### Point defects in crystals that contain zinc: distance to the site's neighbours and change in volume per atom

Here are calculated values for 8 point defects in crystals that contain zinc, covering distance to the site's neighbours and change in volume per atom, obtained with PET-OMAD-S using UPET.

```
crystal     crystal structure                                                               defect  mean distance to neighbours (Å)  change in volume (%)
ZnCdSn2O6                  R3                                           Ga-doped, cell of 40 atoms                           2.0301                −1.378
BaZnSO                   Cmcm                                           Sr-doped, cell of 32 atoms                           2.6897                −1.186
Zn2Ni2SbAs               P4mm                                           Ga-doped, cell of 24 atoms                           2.6514                −0.303
ZnCu                CsCl type                                           Li-doped, cell of 32 atoms                           2.5229                −0.266
LuZnInNi                F-43m                                           Ga-doped, cell of 32 atoms                           2.8261                 0.382
ZnTe              zinc blende                                           Ag-doped, cell of 32 atoms                           2.7144                 0.697
Zn2Al5                   C2/m  Sn-doped, +1.5% biaxial strain in the (001) plane, cell of 35 atoms                           2.9563                 1.179
ZnSe                 wurtzite                                            I-doped, cell of 36 atoms                           2.7636                 2.057
```

As a rough rule in this table, the distance to the site's neighbours is larger for crystals whose change in volume per atom is larger, although not every pair follows it. One pair that goes against the trend is Li-doped ZnCu and Sr-doped BaZnSO. The change in volume per atom is −0.266 % for Li-doped ZnCu and −1.186 % for Sr-doped BaZnSO, while the distance to the site's neighbours is 2.5229 Å and 2.6897 Å, so the distance to the site's neighbours of Li-doped ZnCu is smaller despite its larger change in volume per atom.